## Crystals of two elements: calculated elastic constant C44 and elastic constant C12

In this example we computed the elastic constant C44 and elastic constant C12 of 8 crystals of two elements. Every calculation used PBEsol and was run in Quantum ESPRESSO 7.5.

| crystal | C44 (GPa) | C12 (GPa) |
|---|---|---|
| V3Ir (Pm-3n) | 111 | 147.4 |
| TiS (WC type) | 160 | 87.9 |
| BSb (zinc blende) | 104 | 61.8 |
| MgCd3 (Cu3Au type) | 9 | 44.6 |
| LiZn (Fd-3m) | 53 | 41.0 |
| LiAl (Fd-3m) | 58 | 38.3 |
| CaTl3 (Cu3Au type) | 21 | 33.2 |
| RbCl (rock salt) | 5 | 5.4 |

When we sorted the crystals by elastic constant C44, the elastic constant C12 mostly rose along with it: where the elastic constant C44 was higher, the elastic constant C12 was usually higher too. Not all crystals followed this. Compared with MgCd3, LiAl had a higher elastic constant C44, 58 GPa against 9 GPa, and still a lower elastic constant C12, 38.3 GPa against 44.6 GPa. Looking down the elastic constant C44 column, we found the largest value for TiS (160 GPa) and the smallest for RbCl (5 GPa).